# Crystals of space group R-3m: calculated isotopically pure lattice thermal conductivity at 300 K and elastic constant C44

For 6 crystals of space group R-3m, the isotopically pure lattice thermal conductivity at 300 K and elastic constant C44 were determined by calculation. The method was PET-MAD-S 1.6 and the code was UPET 0.3.1. Unlike the other columns, the mean atomic mass is determined by the formula and not by calculation.

```
crystal    mean atomic mass (u)  lattice thermal conductivity at 300 K, single isotopes (W/(m K))  C44 (GPa)
K4ZnAs2                   53.09                                                                 1       5.65
Ba2AuClO2                 89.85                                                                 3      10.07
Sr2PBr                    71.53                                                                 2      20.08
Y2ScInN4                  49.20                                                                 8      89.40
HfGe5N8                   46.69                                                                12     140.00
SiGe5N8                   35.95                                                                49     158.29
```

The highest elastic constant C44 in the table belongs to SiGe5N8 (158.29 GPa), and the lowest to K4ZnAs2 (5.65 GPa). In broad terms, the elastic constant C44 tends to be higher where the isotopically pure lattice thermal conductivity at 300 K is higher.

Ba2AuClO2 and Sr2PBr run counter to this tendency. The isotopically pure lattice thermal conductivity at 300 K of Ba2AuClO2 (3 W/(m K)) exceeds that of Sr2PBr (2 W/(m K)), whereas the elastic constant C44 of Ba2AuClO2 (10.07 GPa) is lower than that of Sr2PBr (20.08 GPa). The 3 crystals that contain nitrogen have a mean elastic constant C44 of 129.23 GPa, compared with 11.93 GPa for the remainder.